**Calculated substitution energy, density of states near the Fermi level, change in volume per atom and distance to the site's neighbours for silicon-doped crystals**

Here are 7 silicon-doped crystals, each with its substitution energy, density of states near the Fermi level, change in volume per atom and distance to the site's neighbours. None of these numbers is measured. They come from PBEsol calculations that I ran in Quantum ESPRESSO.

| crystal | crystal structure | defect | substitution energy (eV) | DOS within 0.4 eV of the Fermi level (states/eV per atom) | change in volume (%) | mean distance to neighbours (Å) |
|---|---|---|---|---|---|---|
| Hf3TiC4 | Pm-3m | Si-doped, cell of 32 atoms | 2.61 | 0.164 | 3.0 | 2.4356 |
| Al4CuPt | R-3m | Si-doped, cell of 24 atoms | 0.24 | 0.333 | -0.8 | 2.7163 |
| B4PN3 | Cm | Si-doped, cell of 40 atoms | 7.01 | 0.081 | 5.4 | 1.8779 |
| CaAl2 | cubic Laves | Si-doped, cell of 24 atoms | -0.12 | 0.483 | -1.2 | 2.7900 |
| Nb2AlC | P6_3/mmc | Si-doped, cell of 32 atoms | -0.10 | 0.360 | -0.6 | 2.9452 |
| AlGaCO | P3m1 | Si-doped, cell of 36 atoms | 1.67 | 0.086 | 1.8 | 2.3362 |
| YAs | rock salt | Si-doped, cell of 32 atoms | 2.20 | 0.222 | -0.1 | 2.8730 |

Crystals with a larger change in volume per atom mostly turn out to have a higher substitution energy as well. Si-doped Nb2AlC and Si-doped Al4CuPt break the pattern. With -0.6 %, Si-doped Nb2AlC has the larger change in volume per atom (against -0.8 % for Si-doped Al4CuPt), while its substitution energy of -0.10 eV is lower than the 0.24 eV of Si-doped Al4CuPt. The 4 crystals that contain aluminium have a mean substitution energy of 0.42 eV, the others one of 3.94 eV. The defects carry no charge, and their energies refer to atoms exchanged with the pure elements.